The table below lists the lattice parameter a and shear modulus of 11 crystals of space group Pmmm that contain ruthenium, all calculated with PET-OMat-S in UPET 0.3.1.

```
crystal     a (Å)  shear modulus (GPa)
NiCuRu2    2.5972                 80.0
Co3RuSi8   3.8362                 51.2
CoPdPtRu   3.7902                 96.6
Al8Co3Ru5  2.9619                100.1
TaCoIrRu   3.8037                142.4
TiTaAlRu   3.2806                 62.2
Ta2Al3Ru3  3.1427                 55.7
NiRhRu2    2.6638                137.9
Ta2Ni3Ru3  3.7446                112.7
NiRu3      2.6691                150.9
CoNi8Ru3   3.5852                 86.6
```

Of all the crystals in the table, Co3RuSi8 has the largest lattice parameter a, 3.8362 Å, and NiCuRu2 the smallest, 2.5972 Å. If we sort the crystals by lattice parameter a, their shear modulus follows no clear pattern. Averaged over the 5 crystals that contain cobalt, the lattice parameter a is 3.5954 Å, compared with 3.0163 Å for the remaining crystals. Take CoPdPtRu and TaCoIrRu: their lattice parameters a (3.7902 Å and 3.8037 Å) are close, while their shear moduli (96.6 GPa and 142.4 GPa) are clearly apart.